The values below are volume per atom and Grüneisen parameter of 6 crystals of space group Cmcm, computed with PET-OMAD-S as implemented in UPET.

\begin{tabular}{lrr}
\hline
crystal & volume per atom (Å³) & Grüneisen parameter at 300 K \\
\hline
Si & 21.56 & 0.2 \\
CdSO4 & 13.24 & 0.7 \\
SrPb & 35.40 & 1.5 \\
CaGe & 23.98 & 1.5 \\
AlWB & 11.50 & 1.6 \\
HfAl & 18.54 & 1.8 \\
\hline
\end{tabular}

Across the table, knowing the Grüneisen parameter of a crystal says little about its volume per atom.